The table lists maximum zone-centre phonon frequencies without LO shift for 11 crystals that contain tantalum, calculated with SevenNet-l3i5 in SevenNet 0.13.0. The mean atomic mass follows directly from the composition and was not calculated.

| crystal | structure | mean atomic mass (u) | max. phonon at Γ, no LO shift (cm⁻¹) |
|---|---|---|---|
| HfTa2W2C5 | Imm2 | 96.81 | 621 |
| ZrTa2CN2 | Cm | 82.19 | 667 |
| Ta2Sn2Pb4O13 | Imm2 | 77.91 | 822 |
| LuTaO4 | P-4m2 | 69.99 | 676 |
| Ti4TaAlGa4 | C2/m | 67.83 | 311 |
| BaSrTbTaO6 | F-43m | 66.08 | 817 |
| TaSbO4 | Cmmm | 61.12 | 704 |
| Hf2TaVO8 | P2/m | 59.74 | 759 |
| MgTa2SnO8 | Amm2 | 52.74 | 856 |
| TaNb2VO10 | P4mm | 41.26 | 973 |
| Na6TaNbO16 | C2 | 27.82 | 935 |

Of all crystals here, TaNb2VO10 has the highest maximum zone-centre phonon frequency without LO shift and Ti4TaAlGa4 the lowest. A lower maximum zone-centre phonon frequency without LO shift is mostly found in crystals whose mean atomic mass is higher.

An exception: Ta2Sn2Pb4O13 has a higher mean atomic mass than TaSbO4 (77.91 u against 61.12 u), while its maximum zone-centre phonon frequency without LO shift is higher (822 cm⁻¹ against 704 cm⁻¹). Among the 8 crystals that contain oxygen, the mean maximum zone-centre phonon frequency without LO shift is 818 cm⁻¹. Among the others it is 533 cm⁻¹.

Whether each of these crystals can be made is beyond what these calculations show. Some are known only on paper.